### Values of shear modulus and mean nearest-neighbour distance for a set of crystals that contain gallium

Below are the shear modulus and mean nearest-neighbour distance of 8 crystals that contain gallium, all calculated with MACE-MPA-0 in MACE 0.3.16.

| crystal | structure | shear modulus (GPa) | mean nearest-neighbour distance (Å) |
|---|---|---|---|
| GaIn10Sn | C2 | 2.3 | 3.2676 |
| GaFe2Pt | F-43m | 50.2 | 2.6026 |
| Al2GaIn9As12 | Cm | 22.3 | 2.5990 |
| GaIn4Sb2As3 | Cm | 19.7 | 2.6658 |
| Ga6Sb2AsP3 | Pm | 33.2 | 2.4436 |
| Sc7Ga5Ge6O30 | P1 | 57.3 | 1.8656 |
| AlGa4In3Sb8 | Cm | 22.6 | 2.7146 |
| LiZnGa2 | P2/m | 12.7 | 2.7527 |

There is a tendency for a larger mean nearest-neighbour distance to come with a lower shear modulus. Against this, GaFe2Pt has a larger mean nearest-neighbour distance than Al2GaIn9As12 (2.6026 Å against 2.5990 Å), while its shear modulus is higher: 50.2 GPa against 22.3 GPa.